This section collects volume per atom, minimum direct gap, effective electron mass and density for 9 crystals of space group Fm-3m. All values are my own r2SCAN results from VASP.

| crystal | volume per atom (Å³) | minimum direct gap (eV) | electron mass (mₑ) | density (g/cm³) |
|---|---|---|---|---|
| Cs2AgSbI6 | 43.54 | 1.655 | 0.2 | 4.794 |
| Cs2KInI6 | 48.81 | 1.718 | 0.4 | 4.018 |
| LiScAg2Cl6 | 22.95 | 2.276 | 0.4 | 3.475 |
| Cs2GeH6 | 17.70 | 2.369 | 0.4 | 3.590 |
| Rb2LiSbI6 | 42.30 | 2.443 | 0.4 | 4.165 |
| Cs2TiCl6 | 30.48 | 2.607 | 3.1 | 3.187 |
| Na3InF6 | 14.84 | 5.769 | 0.6 | 3.333 |
| Li3InF6 | 12.54 | 5.891 | 0.7 | 3.305 |
| K3InF6 | 18.60 | 6.280 | 0.6 | 3.090 |

The volume per atom is largest for Cs2KInI6 and smallest for Li3InF6. Crystals with a larger minimum direct gap mostly have a smaller volume per atom.

The tendency does not hold for Rb2LiSbI6 and LiScAg2Cl6. Although Rb2LiSbI6 has the larger minimum direct gap, 2.443 eV compared with 2.276 eV, its volume per atom of 42.30 Å³ is larger than the 22.95 Å³ of LiScAg2Cl6. Cs2TiCl6 and Cs2GeH6 likewise go against the tendency. Although Cs2TiCl6 has the larger minimum direct gap of the two, at 2.607 eV versus 2.369 eV for Cs2GeH6, its volume per atom of 30.48 Å³ is larger than that of Cs2GeH6, which is 17.70 Å³. The series Li3InF6 12.54 Å³, Na3InF6 14.84 Å³, K3InF6 18.60 Å³ changes only one element, down the group, and the volume per atom increases each time. Calculations of this kind do not show whether all of these crystals can be made, and some of them exist only on paper.